The change in volume per atom and distance to the site's neighbours of point defects in crystals that contain hafnium

I ran PBE+D3(BJ) calculations in VASP 6.6.1 for 19 point defects in crystals that contain hafnium, and the table gives the change in volume per atom and distance to the site's neighbours that came out of them.

| crystal | crystal structure | defect | change in volume (%) | mean distance to neighbours (Å) |
|---|---|---|---|---|
| Hf4Te3Se3S2 | P3m1 | Bi-doped, cell of 36 atoms | 0.2 | 2.928 |
| HfTi4Se10 | P-3m1 | 10% Sb | 0.7 | 2.893 |
| HfS2 | CdI2 type | As-doped, −1% biaxial strain in the (0001) plane, cell of 27 atoms | -1.1 | 2.676 |
| Hf3SeS5 | P3m1 | Nb-doped, cell of 36 atoms | -1.3 | 2.502 |
| HfTeSe | P3m1 | 16.7% Bi | -0.5 | 3.118 |
| Hf2TiTe2Se4 | P3m1 | 12.5% Br | -0.4 | 2.754 |
| HfSeS | P3m1 | Zr-doped, cell of 45 atoms | 0.1 | 2.672 |
| Zr2HfSe6 | P-3m1 | 12.5% Nb | -1.7 | 2.626 |
| HfTiTe4 | P-3m1 | Bi-doped, cell of 24 atoms | 3.8 | 3.019 |
| HfTi4Se5S5 | P3m1 | 20% As | -0.7 | 2.621 |
| ZrHf2Te2Se4 | C2/m | 25% Sb | -0.9 | 2.912 |
| ZrHf2Se2S4 | C2/m | 25% As | -1.9 | 2.679 |
| Hf4Se7S | Cm | Bi-doped, cell of 24 atoms | 1.1 | 3.045 |
| HfO2 | CdI2 type | F-doped, cell of 27 atoms | -2.0 | 2.274 |
| ZrHf3Se5S3 | P3m1 | Bi-doped, cell of 36 atoms | 1.8 | 2.814 |
| Hf5Te4Se6 | P3m1 | 20% In | 1.7 | 2.928 |
| Hf3Se5S | P3m1 | Ti-doped, cell of 36 atoms | -1.2 | 2.534 |
| Hf2Sn3Se3S7 | P3m1 | 4.76% P | -1.3 | 2.568 |
| HfTiTe2Se2 | P3m1 | 25% As | -2.9 | 2.662 |

As a tendency, the change in volume per atom and the distance to the site's neighbours rise together in this table. Bi-doped ZrHf3Se5S3 and HfTeSe with 16.7% Bi go against this: with 1.8 % against -0.5 %, Bi-doped ZrHf3Se5S3 has the larger change in volume per atom, while its distance to the site's neighbours (2.814 Å) is smaller than that of HfTeSe with 16.7% Bi (3.118 Å). The largest change in volume per atom in the table belongs to Bi-doped HfTiTe4, at 3.8 %, and the smallest to HfTiTe2Se2 with 25% As, at -2.9 %.